Mean nearest-neighbour distance, maximum zone-centre phonon frequency without LO shift and formation energy of crystals of four elements

The table listed the mean nearest-neighbour distance, maximum zone-centre phonon frequency without LO shift and formation energy of 10 crystals of four elements, calculated with PET-OMat-S in UPET 0.3.1.

| crystal | structure | mean nearest-neighbour distance (Å) | max. phonon at Γ, no LO shift (cm⁻¹) | formation energy (eV/atom) |
|---|---|---|---|---|
| Ge2Sn2TeSe3 | Pmmm | 2.952 | 139 | -0.2352 |
| Cu2Au2BiSb | I4mm | 2.740 | 164 | -0.0071 |
| LaYAl2Si2 | Imm2 | 2.681 | 443 | -0.6257 |
| Fe2Ni3Pd2Ir | Pmm2 | 2.531 | 252 | -0.0100 |
| Mn2Ir2SiSn | Pmn2_1 | 2.522 | 352 | -0.2388 |
| Na2Mg2TeC | Pmm2 | 2.522 | 582 | 0.0481 |
| TiVCoSi2 | I-4m2 | 2.415 | 572 | -0.1769 |
| FePtSiGe | P2_1 | 2.354 | 398 | -0.2798 |
| YSc4InN6 | Cm | 2.264 | 620 | -1.5271 |
| ZrTiW2N4 | Pmm2 | 2.169 | 620 | -0.8447 |

The table showed a tendency for crystals of higher maximum zone-centre phonon frequency without LO shift to have a smaller mean nearest-neighbour distance. The tendency did not hold for Na2Mg2TeC and FePtSiGe. With a higher maximum zone-centre phonon frequency without LO shift (582 cm⁻¹ against 398 cm⁻¹), Na2Mg2TeC nevertheless had the larger mean nearest-neighbour distance of the two (2.522 Å against 2.354 Å).

Whether every one of these crystals can be made was not shown by these calculations. Some of them exist only on paper.